## Crystals of three elements and their band gaps

Below are 13 crystals of three elements. Their band gaps were calculated with PBE0@PBE. The program was GPAW. These calculations start from structures relaxed with PBEsol. The mean atomic mass was not calculated. It is taken from the formula.

```
crystal   structure  mean atomic mass (u)  band gap (eV)
Li7TaO6          R3                 23.25           7.10
KYF4           R-3m                 34.00          10.24
KAsO2          Pbcm                 36.50           5.79
SrAs2O6       P-31m                 37.05           6.09
ZrGeO4         Cmmm                 37.98           3.98
LiNbS2     P6_3/mmc                 40.99           1.70
Ga3InO6          R3                 42.00           4.51
In2Ge2O7       C2/m                 44.26           4.45
AlInP2         P3m1                 50.94           2.81
HfSnO4       I4_1/a                 60.20           5.55
NbBiO4         Pnna                 60.98           5.19
Cd4TeS3       P-43m                 84.18           2.30
Cd4Se3S          Pm                 89.83           2.26
```

The largest band gap in the table belongs to KYF4, at 10.24 eV. The smallest belongs to LiNbS2, at 1.70 eV. The band gap and the mean atomic mass tend to move in opposite directions. There may be exceptions. Not every pair follows the trend. For NbBiO4, the band gap is 5.19 eV and the mean atomic mass is 60.98 u. For LiNbS2, they are 1.70 eV and 40.99 u. So NbBiO4 has the larger band gap but the higher mean atomic mass. HfSnO4 and ZrGeO4 are another exception. HfSnO4 has the larger band gap, with 5.55 eV against 3.98 eV. Yet its mean atomic mass of 60.20 u is higher than that of ZrGeO4, which is 37.98 u. The mean band gap is 2.09 eV for the 3 crystals that contain sulfur. It is 5.57 eV for the others.